This covers 10 point defects in crystals that contain oxygen. For each one the table gives defect formation energy, maximum shift of a host atom, maximum atomic spin moment and outward shift of the neighbours, calculated with r2SCAN in the unnamed code.

| crystal | crystal structure | defect | defect formation energy (eV) | max. shift of a host atom (Å) | max. spin moment of an atom (μB) | mean outward shift of neighbours (Å) |
|---|---|---|---|---|---|---|
| LaOF | R-3m | F vacancy, cell of 23 atoms | 6.67 | 0.024 | 0.0 | -0.009 |
| Tl2O | – | O vacancy, sheet, cell of 35 atoms | 2.56 | 0.051 | 0.0 | -0.015 |
| Ba2TaAlO6 | P4/mmm | Ba vacancy, cell of 39 atoms | 8.93 | 0.083 | 0.3 | 0.026 |
| ZnRh2O4 | spinel | Rh-on-Zn antisite, cell of 56 atoms | 3.28 | 0.093 | 1.6 | 0.093 |
| MgZnO2 | R-3m | Zn vacancy, cell of 31 atoms | 5.42 | 0.137 | 0.3 | 0.109 |
| Cs3NbO8 | I-42m | Cs vacancy (8-fold site), cell of 47 atoms | 4.22 | 0.152 | 0.1 | 0.080 |
| LiCoO2 | R-3m | Co vacancy, cell of 27 atoms | 3.94 | 0.179 | 0.3 | 0.165 |
| MgTiO3 | – | Mg-on-Ti antisite, sheet, cell of 30 atoms | 7.17 | 0.267 | 0.3 | 0.095 |
| Ga2CdO4 | spinel | Ga vacancy, cell of 27 atoms | 9.52 | 0.281 | 0.4 | 0.234 |
| LiNiP2O7 | C2 | O vacancy (site 2 of 4), cell of 32 atoms | 0.70 | 1.188 | 1.7 | 1.134 |

There is a rough trend. A larger outward shift of the neighbours mostly comes with a larger maximum atomic spin moment. Compare the Co vacancy in LiCoO2 with the Rh-on-Zn antisite in ZnRh2O4. The Co vacancy in LiCoO2 has a larger outward shift of the neighbours (0.165 Å against 0.093 Å). Its maximum atomic spin moment, though, is smaller: 0.3 μB against 1.6 μB.

All defects here are neutral, and the energies refer to exchange of atoms with the pure elements.